For 7 films that contain sulfur we compute the ionisation energy and mean nearest-neighbour distance with PBEsol in GPAW. The table gives the values.

```
crystal          crystal structure    film  ionisation energy (eV)  mean nearest-neighbour distance (Å)
BaS(110)                 rock salt   9.1 Å                     3.9                                 3.01
CdHgTeS(11-20)                 R3m   4.4 Å                     5.4                                 2.54
Cd2TeS(11-20)                 P3m1   8.7 Å                     5.6                                 2.55
ZnCd4Se3S2(100)               Imm2   8.3 Å                     5.8                                 2.44
Cd3SeS2(110)                Cmc2_1  18.8 Å                     5.9                                 2.52
ZnS(110)               zinc blende  17.1 Å                     6.0                                 2.29
TiSnS4(110)                   Imma   7.5 Å                     6.1                                 2.38
```

The ionisation energy spans from 3.9 eV for BaS(110) to 6.1 eV for TiSnS4(110). The ionisation energy and the mean nearest-neighbour distance tend to run in opposite directions: where the ionisation energy is higher, the mean nearest-neighbour distance is usually smaller. A case that does not fit is the comparison of Cd2TeS(11-20) (ionisation energy 5.6 eV, mean nearest-neighbour distance 2.55 Å) with CdHgTeS(11-20) (ionisation energy 5.4 eV, mean nearest-neighbour distance 2.54 Å), where the higher ionisation energy is accompanied by a larger mean nearest-neighbour distance.